Crystals of space group P-3m1: density and bulk modulus

The following 10 crystals of space group P-3m1 were calculated with PET-OMat-S, using UPET. For each crystal the table shows the density and bulk modulus.

\begin{tabular}{lrr}
\hline
crystal & density (g/cm³) & bulk modulus (GPa) \\
\hline
CaMg2As2 & 3.3 & 49 \\
Ba2CaSi6 & 3.7 & 53 \\
Al2PdSi2 & 4.1 & 88 \\
Al2Co & 4.6 & 116 \\
ZrCo2Si6 & 4.7 & 137 \\
Sc3CoCu2 & 5.4 & 98 \\
BaSr2Fe3O9 & 5.6 & 122 \\
Ti3Cu2Mo & 6.8 & 138 \\
AlIn2N3 & 7.2 & 178 \\
Al6Co3AgIr2 & 8.7 & 167 \\
\hline
\end{tabular}

The bulk modulus and the density tend to go together in this table: a higher bulk modulus usually comes with a higher density. Al2Co and Sc3CoCu2 go against this trend. Al2Co has the higher bulk modulus of the two (116 GPa against 98 GPa), yet its density (4.6 g/cm³) is lower than that of Sc3CoCu2 (5.4 g/cm³). The 4 crystals that contain aluminium have a mean bulk modulus of 137 GPa, compared with 100 GPa for the others. AlIn2N3 has the highest bulk modulus in the table (178 GPa), and CaMg2As2 the lowest (49 GPa).